This screening covered 11 crystals of two elements. Their transverse speed of sound and longitudinal speed of sound were computed with MEAM in LAMMPS 22 Jul 2025 and are collected in the table. The mean atomic mass is not a calculated result. It follows directly from the chemical formula.

```
crystal   structure  transverse speed of sound (km/s)  mean atomic mass (u)  longitudinal speed of sound (km/s)
SiC          P6_3mc                             6.577                  20.0                               11.36
MgAl7         P-6m2                             3.313                  26.6                                6.45
MgAl        WC type                             3.287                  25.6                                6.15
CoNi5          C2/m                             3.236                  58.7                                5.99
Mn3Fe5        Im-3m                             3.176                  55.5                                5.84
MnCo3         P-6m2                             2.872                  57.9                                5.71
CoCu           Pmm2                             2.764                  61.2                                5.42
NiCu3    Cu3Au type                             2.612                  62.3                                5.13
YMg       CsCl type                             2.510                  56.6                                4.60
CoCu4          C2/m                             2.497                  62.6                                5.10
AlPt          P2_13                             2.412                 111.0                                5.01
```

Of all the crystals in the table, SiC has the highest transverse speed of sound (6.577 km/s) and AlPt has the lowest transverse speed of sound (2.412 km/s). Sorting the table by transverse speed of sound shows the longitudinal speed of sound mostly increasing along with it. The rule does not hold for every pair. Although YMg has the higher transverse speed of sound (2.510 km/s, compared with 2.497 km/s for CoCu4), its longitudinal speed of sound of 4.60 km/s is lower than the 5.10 km/s of CoCu4.